The table collects calculated density and maximum zone-centre phonon frequency without LO shift for 11 crystals of space group R-3m. The method was r2SCAN+rVV10, and the program VASP.

| crystal | density (g/cm³) | max. phonon at Γ, no LO shift (cm⁻¹) |
|---|---|---|
| Ca2N | 2.2 | 422.6 |
| As2S3 | 4.0 | 346.8 |
| Y2Te2S | 5.1 | 241.0 |
| NiCl2 | 3.7 | 276.7 |
| Sb2TeSe2 | 6.1 | 196.2 |
| GeBi2Te4 | 7.3 | 152.4 |
| Bi2Te2S | 7.3 | 202.4 |
| Bi2Se3 | 7.5 | 183.0 |
| As | 5.7 | 261.0 |
| Bi2S3 | 6.5 | 269.3 |
| Sc2Te2Se | 5.1 | 271.5 |

Crystals with a higher density mostly have a lower maximum zone-centre phonon frequency without LO shift. An exception is Bi2S3: its density is higher than that of Y2Te2S (6.5 g/cm³ against 5.1 g/cm³), yet its maximum zone-centre phonon frequency without LO shift is higher (269.3 cm⁻¹ against 241.0 cm⁻¹). If we separate the 4 crystals that contain bismuth from the rest, we find a mean density of 7.2 g/cm³ for them and of 4.6 g/cm³ for the others. The highest density in the table belongs to Bi2Se3, at 7.5 g/cm³, and the lowest to Ca2N, at 2.2 g/cm³.